For 17 crystals of three elements, the elastic constant C12 and shear modulus were calculated with PET-OMAD-S, using UPET. The table collects the results. The mean atomic mass in the table follows from the formula alone and needs no calculation.

| crystal | mean atomic mass (u) | C12 (GPa) | shear modulus (GPa) |
|---|---|---|---|
| MgPtSb (half-Heusler) | 113.7 | 75.5 | 34.7 |
| LiIn2Ir (Heusler) | 107.2 | 100.1 | 37.9 |
| HfAl2Ru (F-43m) | 83.4 | 148.7 | 29.7 |
| Ta3VN4 (P-6m2) | 81.2 | 174.0 | 207.5 |
| HfBeSi (P6_3/mmc) | 71.9 | 60.6 | 123.2 |
| ZrGaNi2 (Heusler) | 69.6 | 137.1 | 25.6 |
| Al2InAs3 (P3m1) | 65.6 | 41.9 | 30.6 |
| CdGeP2 (I-42d) | 61.7 | 58.1 | 33.3 |
| CsKS2 (P-62m) | 59.0 | 14.3 | 9.3 |
| YAgO2 (P6_3/mmc) | 57.2 | 56.6 | 45.0 |
| NaCdP (P6_3mc) | 55.5 | 33.3 | 18.7 |
| Hf3Si3N8 (R-3m) | 52.3 | 145.1 | 145.5 |
| LiMgSn (P6_3/mmc) | 50.0 | 42.5 | 16.4 |
| Ni2NCl (P-4m2) | 41.7 | 21.2 | 14.1 |
| LaAl2N3 (P-3m1) | 39.1 | 138.4 | 60.9 |
| TiAl4Cu (P4/nmm) | 36.6 | 81.1 | 28.4 |
| NbAlC2 (P-6m2) | 36.0 | 115.2 | 99.5 |

There is a tendency for the elastic constant C12 to be higher in crystals whose shear modulus is higher. The tendency does not hold for HfBeSi and HfAl2Ru. The shear modulus of HfBeSi is higher (123.2 GPa against 29.7 GPa), but its elastic constant C12 is lower (60.6 GPa against 148.7 GPa). Among the 4 crystals that contain nitrogen, the mean elastic constant C12 is 119.7 GPa. The other crystals give a mean of 74.2 GPa. Of all entries, Ta3VN4 shows the highest elastic constant C12 and CsKS2 the lowest elastic constant C12.